The following table summarises calculated distance to the site's neighbours and density of states near the Fermi level for 10 point defects in crystals that contain copper, obtained with PBEsol in the unnamed code.

```
crystal     crystal structure                      defect  mean distance to neighbours (Å)  DOS within 0.4 eV of the Fermi level (states/eV per atom)
Al3Cu2Ru                 Pmma  Pb-doped, cell of 24 atoms                            2.844                                                      0.349
Al3Cu                    C2/m                    3.33% Ga                            2.787                                                      0.349
AlCu                     C2/m                      10% Sn                            2.783                                                      0.235
CuAu                   P4/mmm  Cd-doped, cell of 32 atoms                            2.752                                                      0.289
Cu3Pd              Cu3Au type                     3.7% Au                            2.651                                                      0.379
MnCuSb           half-Heusler  Bi-doped, cell of 24 atoms                            2.648                                                      0.531
Ni2CuAuSn4               P2/m  Li-doped, cell of 32 atoms                            2.639                                                      0.413
CuSn                NiAs type  Fe-doped, cell of 32 atoms                            2.583                                                      0.379
Al2Cu                  I4/mcm                       25% V                            2.568                                                      0.519
ThCu2                  P6/mmm                    4.17% Co                            2.528                                                      0.724
```

Sorting the crystals by density of states near the Fermi level reveals a general tendency for the distance to the site's neighbours to be smaller where the density of states near the Fermi level is higher. The trend does not hold for every pair. For Pb-doped Al3Cu2Ru the density of states near the Fermi level is 0.349 states/eV per atom, higher than the 0.235 states/eV per atom of AlCu with 10% Sn, but the distance to the site's neighbours of Pb-doped Al3Cu2Ru is 2.844 Å, which is larger than the 2.783 Å found for AlCu with 10% Sn. For the 4 crystals that contain aluminium, the distance to the site's neighbours averages 2.745 Å. The remaining entries average 2.633 Å.